## Comparing volume per atom, formation energy and maximum zone-centre phonon frequency without LO shift among crystals that contain lithium

Below, 13 crystals that contain lithium are compared by their volume per atom, formation energy and maximum zone-centre phonon frequency without LO shift, each calculated with PET-OMat-S as implemented in UPET.

| crystal | volume per atom (Å³) | formation energy (eV/atom) | max. phonon at Γ, no LO shift (cm⁻¹) |
|---|---|---|---|
| Li3Cu5 (P3m1) | 12.63 | 0.01 | 401.51 |
| LiAg2 (CdI2 type) | 16.89 | -0.13 | 358.68 |
| LiY3Cd2Pd2 (R-3m) | 24.14 | -0.32 | 349.41 |
| LiScC2 (P4/nmm) | 10.79 | -0.34 | 1455.96 |
| SrCaLi2H6 (P4/mmm) | 10.26 | -0.51 | 1306.91 |
| Li4Mn4As3P (P4mm) | 14.58 | -0.53 | 395.83 |
| Li3Al2Pd3 (Pmm2) | 14.38 | -0.53 | 455.18 |
| Li2LuInI6 (Fm-3m) | 49.00 | -0.93 | 126.49 |
| Na6LiAgS4 (C2/m) | 23.55 | -0.99 | 500.17 |
| Li2TiNiS4 (P2/m) | 15.94 | -1.05 | 418.74 |
| Li2PtCl6 (Fm-3m) | 24.49 | -1.08 | 347.57 |
| Li5AuCl6 (R3) | 21.88 | -1.65 | 371.88 |
| Cs2KLiCl4 (P4mm) | 36.53 | -2.03 | 328.92 |

The volume per atom spans from 10.26 Å³ for SrCaLi2H6 up to 49.00 Å³ for Li2LuInI6. The maximum zone-centre phonon frequency without LO shift and the volume per atom tend to run counter to each other, with a higher maximum zone-centre phonon frequency without LO shift generally accompanied by a smaller volume per atom. Still, there are departures from the trend, such as Na6LiAgS4 and Li4Mn4As3P. Here Na6LiAgS4 has the higher maximum zone-centre phonon frequency without LO shift, at 500.17 cm⁻¹ against 395.83 cm⁻¹, while its volume per atom is larger, at 23.55 Å³ against 14.58 Å³.